The table lists the change in volume per atom and substitution energy of 6 point defects in crystals that contain molybdenum, calculated with PET-OMat-S in UPET 0.3.1.

```json
[
  {"crystal": "TiAl6Mo", "crystal structure": "C2/m", "defect": "Pb-doped, cell of 48 atoms", "change in volume (%)": 2.8, "substitution energy (eV)": 4.0},
  {"crystal": "TiMo3C2N2", "crystal structure": "P-3m1", "defect": "Se-doped, cell of 32 atoms", "change in volume (%)": 3.7, "substitution energy (eV)": 2.5},
  {"crystal": "Mo5SiB2", "crystal structure": "I4/mcm", "defect": "Ge-doped, cell of 32 atoms", "change in volume (%)": 0.6, "substitution energy (eV)": 0.9},
  {"crystal": "AlRu2Mo", "crystal structure": "Heusler", "defect": "Re-doped, cell of 32 atoms", "change in volume (%)": -0.1, "substitution energy (eV)": 0.9},
  {"crystal": "Nb4WMo3", "crystal structure": "P4/mmm", "defect": "Mn-doped, cell of 32 atoms", "change in volume (%)": -0.8, "substitution energy (eV)": 0.2},
  {"crystal": "TiMoP2", "crystal structure": "Imm2", "defect": "S-doped, cell of 36 atoms", "change in volume (%)": -0.1, "substitution energy (eV)": 0.0}
]
```

Of all entries, Se-doped TiMo3C2N2 has the largest change in volume per atom, at 3.7 %. Mn-doped Nb4WMo3 has the smallest, at -0.8 %. A higher substitution energy generally goes with a larger change in volume per atom.

Pb-doped TiAl6Mo and Se-doped TiMo3C2N2 depart from this. Pb-doped TiAl6Mo has the higher substitution energy (4.0 eV against 2.5 eV), yet its change in volume per atom is smaller (2.8 % against 3.7 %). The 3 crystals that contain titanium have a mean change in volume per atom of 2.1 %, against -0.1 % for the others.

The defects carry no charge. Atoms removed or added are exchanged with the pure elements.